Using PySCF 2.15.1 with PBE, the minimum direct gaps were calculated for 13 crystals that contain scandium, and the table below gives the values. The crystal structures had been relaxed beforehand with PBEsol. No calculation is needed for the mean atomic mass, which is given by the formula. Some of these crystals exist only on paper, and calculations like these do not show which of them can be made.

| crystal | structure | mean atomic mass (u) | minimum direct gap (eV) |
|---|---|---|---|
| ScPtSb | half-Heusler | 120.60 | 0.942 |
| ScPdSb | half-Heusler | 91.05 | 1.215 |
| ScBiO3 | P4mm | 60.39 | 2.185 |
| ScTaO4 | P-4m2 | 48.32 | 2.991 |
| ScGa2InN4 | P3m1 | 44.41 | 1.190 |
| ScInCu2O4 | P-3m1 | 43.86 | 1.213 |
| YScO3 | P3m1 | 36.37 | 4.082 |
| CuScO2 | P6_3/mmc | 35.12 | 2.203 |
| ScNbO4 | P-4m2 | 33.64 | 2.143 |
| ScZnAlC2 | P-4m2 | 32.27 | 0.575 |
| Sc2O3 | P-4m2 | 27.58 | 1.974 |
| Sc2O3 | P6/mmm | 27.58 | 1.762 |
| Sc2O3 | P-3m1 | 27.58 | 3.904 |

Judging from these values, mean atomic mass and minimum direct gap are not related in any evident manner.